The entries in the table are the shear modulus and bulk modulus of 11 crystals of two elements, computed with PBEsol in VASP 6.6.1. The mean atomic mass is simply obtained from the formula, whereas the other values come from the calculations.

```
crystal	structure	shear modulus (GPa)	mean atomic mass (u)	bulk modulus (GPa)
BaLi	CsCl type	7.2	72	10.56
MnF2	P4_2/mnm	27.4	31	95.85
Al3Ag	P-6m2	35.8	47	92.46
ScTi	Pmma	38.4	46	78.46
ZrW	Cmmm	49.8	138	181.14
GaPt	P2_13	61.1	132	195.70
ScC	rock salt	78.7	28	163.69
TaZn3	Cu3Au type	81.8	94	148.42
WSi	WC type	117.8	106	232.50
YC2	P6/mmm	122.4	38	215.14
RhRu3	Cu3Au type	220.1	102	334.14
```

On the whole, the shear modulus is higher where the bulk modulus is higher. The trend does not hold for MnF2 and ScTi. With 95.85 GPa, MnF2 has the higher bulk modulus (against 78.46 GPa for ScTi), but its shear modulus is lower: 27.4 GPa against 38.4 GPa. A further exception is found for ZrW and TaZn3. The bulk modulus of ZrW is higher (181.14 GPa against 148.42 GPa), yet its shear modulus is lower (49.8 GPa against 81.8 GPa). The shear modulus ranges from 7.2 GPa for BaLi to 220.1 GPa for RhRu3.